Comparing defect formation energy, outward shift of the neighbours and maximum shift of a host atom among selenium vacancies

In this example we consider 6 selenium vacancies. For each of them the defect formation energy, outward shift of the neighbours and maximum shift of a host atom were calculated at the PET-MAD-S 1.6+D3(BJ) level using UPET, and the results are collected in the following table.

| crystal | crystal structure | defect | defect formation energy (eV) | mean outward shift of neighbours (Å) | max. shift of a host atom (Å) |
|---|---|---|---|---|---|
| GaCuSe2 | I-42d | Se vacancy, cell of 31 atoms | 2.9 | 0.0 | 0.6 |
| SnSeS | P3m1 | Se vacancy (site 1 of 4), cell of 35 atoms | 1.6 | 0.1 | 0.6 |
| Sn2SeS3 | P3m1 | Se vacancy, cell of 23 atoms | 1.7 | 0.0 | 0.6 |
| SiSe2 | Ibam | Se vacancy, cell of 35 atoms | 1.8 | 0.0 | 0.4 |
| BaCu2Se2 | I4/mmm | Se vacancy, cell of 24 atoms | 3.2 | −0.3 | 0.3 |
| GeSn2Se6 | P-31m | Se vacancy, cell of 26 atoms | 1.1 | 0.3 | 0.3 |

- Among these crystals, the defect formation energy is highest for the Se vacancy in BaCu2Se2 and lowest for the Se vacancy in GeSn2Se6, with values of 3.2 eV and 1.1 eV respectively.
- There is a general tendency for the defect formation energy to be lower where the outward shift of the neighbours is larger.
- It is useful to divide the table into two groups. For the 3 crystals that contain tin, the mean defect formation energy is 1.5 eV. For the other crystals it is 2.6 eV.